# Change in volume per atom, distance to the site's neighbours and substitution energy for a set of point defects in crystals that contain tantalum

The change in volume per atom, distance to the site's neighbours and substitution energy of 14 point defects in crystals that contain tantalum are listed below. They were computed with the unnamed code, using PBE.

| crystal | crystal structure | defect | change in volume (%) | mean distance to neighbours (Å) | substitution energy (eV) |
|---|---|---|---|---|---|
| TaMoC2 | P-6m2 | O-doped, cell of 48 atoms | -0.11 | 2.2650 | -3.471 |
| TaW2Mo2N5 | P3m1 | C-doped, cell of 40 atoms | 0.04 | 2.1833 | -0.461 |
| TiTaAl4 | Amm2 | Nb-doped, cell of 36 atoms | 0.04 | 2.8564 | -0.353 |
| TaNb2N3 | Cm | Hf-doped, cell of 36 atoms | 0.45 | 2.2683 | -0.259 |
| TaCo2 | cubic Laves | Ni-doped, cell of 24 atoms | 0.09 | 2.3851 | -0.025 |
| Zr2Ta5C7 | R-3m | B-doped, cell of 42 atoms | 0.39 | 2.2672 | -0.002 |
| TaV4Cr | F-43m | Nb-doped, cell of 24 atoms | 0.11 | 2.9350 | 0.235 |
| Zr3Ta2C5 | R-3m | Ti-doped, cell of 30 atoms | -1.34 | 2.2751 | 0.355 |
| Ta6In5 | P6_3/mmc | Ag-doped, cell of 44 atoms | -0.26 | 2.9778 | 0.906 |
| TaNb3Sb4 | Cm | Mo-doped, cell of 32 atoms | -0.54 | 2.7843 | 0.921 |
| Ta2AsP | Imm2 | Si-doped, cell of 36 atoms | 0.33 | 2.5869 | 1.360 |
| Ba3Ti2TaO9 | P-3m1 | N-doped, cell of 30 atoms | 0.62 | 1.9015 | 3.175 |
| TaWN2 | Pmm2 | As-doped, cell of 24 atoms | 5.30 | 2.4192 | 4.613 |
| TaNbC2 | P-6m2 | Pb-doped, cell of 36 atoms | 2.39 | 2.3614 | 6.303 |

For these crystals, the change in volume per atom and the distance to the site's neighbours appear unrelated. The distance to the site's neighbours is largest for Ag-doped Ta6In5, with 2.9778 Å. It is smallest for N-doped Ba3Ti2TaO9, with 1.9015 Å. The defects are neutral. Their energies are for atoms exchanged with the pure elements.